**Films that contain antimony and their calculated work function, band gap, surface energy and mean nearest-neighbour distance**

This table contains the work function, band gap, surface energy and mean nearest-neighbour distance of 10 films that contain antimony. All values were obtained from calculations with PBE in VASP 6.6.1.

| crystal | crystal structure | film | work function (eV) | band gap (eV) | surface energy (J/m²) | mean nearest-neighbour distance (Å) |
|---|---|---|---|---|---|---|
| GaAlSb2(010) | Cm | 8.4 Å | 4.410 | 0.00 | 0.385 | 2.759 |
| Ni2SbTe2(11-20) | P6_3/mmc | 5.8 Å | 4.815 | 0.00 | 0.748 | 2.512 |
| NiSb2(010) | Pnnm | 12.7 Å | 4.491 | 0.00 | 0.755 | 2.527 |
| PtSb(11-20) | NiAs type | 8.5 Å | 4.626 | 0.00 | 0.625 | 2.691 |
| MgAgSb(100) | P4/nmm | 6.7 Å | 4.342 | 0.00 | 0.476 | 2.761 |
| In2Sb3(10-11) | P-3m1 | 10.7 Å | 4.376 | 0.00 | 0.251 | 2.991 |
| In6Sb5P(10-10) | P-3m1 | 3.7 Å | 4.287 | 0.00 | 0.336 | 2.946 |
| GaIn2Sb2P(010) | Imm2 | 13.3 Å | 4.437 | 0.00 | 0.377 | 2.613 |
| Cr2SbAs(11-20) | P-6m2 | 5.7 Å | 4.530 | 0.00 | 1.119 | 2.551 |
| PdSb(10-10) | NiAs type | 3.6 Å | 4.988 | 0.00 | 0.605 | 2.690 |

The surface energy and the mean nearest-neighbour distance tend to move in opposite directions: crystals with a higher surface energy mostly show a smaller mean nearest-neighbour distance. PtSb(11-20) departs from this tendency: its surface energy is higher than that of GaIn2Sb2P(010) (0.625 J/m² against 0.377 J/m²), yet its mean nearest-neighbour distance is larger (2.691 Å against 2.613 Å). A further exception is found for Cr2SbAs(11-20) and Ni2SbTe2(11-20). Although Cr2SbAs(11-20) has the higher surface energy (1.119 J/m² against 0.748 J/m²), its mean nearest-neighbour distance of 2.551 Å is larger than that of Ni2SbTe2(11-20), which is 2.512 Å. The 3 crystals that contain indium have a mean surface energy of 0.321 J/m², against 0.673 J/m² for the remaining crystals.